For 10 crystals that contain gallium, the mean nearest-neighbour distance and density given below were calculated at the SevenNet-0+D3(BJ) level using SevenNet. The mean atomic mass is not a calculated result but follows directly from the chemical formula.

```
crystal       structure  mean nearest-neighbour distance (Å)  density (g/cm³)  mean atomic mass (u)
Ga3InAs4          P-43m                                 2.49              5.3                  78.0
AlGa2As3           Imm2                                 2.45              4.7                  65.2
Ga3In2N5            R3m                                 2.00              6.4                  50.9
Al2GaN3              Pm                                 1.90              4.3                  27.6
GaAlAs2              Cm                                 2.45              4.5                  61.6
RbGaO2            Fd-3m                                 2.23              4.2                  46.8
AlGa4InAs6           Cm                                 2.47              5.1                  72.5
Ga3InAs4             Pm                                 2.48              5.3                  78.0
GaAs        zinc blende                                 2.46              5.2                  72.3
Al3GaO6             R-3                                 1.87              4.6                  24.7
```

- In terms of mean nearest-neighbour distance, Ga3InAs4 (P-43m) (2.49 Å) and Al3GaO6 (1.87 Å) mark the two ends of the range.
- Mean atomic mass and mean nearest-neighbour distance broadly go together in this set, with a higher mean atomic mass usually matched by a larger mean nearest-neighbour distance.
- Ga3In2N5 and RbGaO2 run against this tendency. The mean atomic mass of Ga3In2N5 is higher (50.9 u against 46.8 u), yet its mean nearest-neighbour distance is smaller (2.00 Å against 2.23 Å).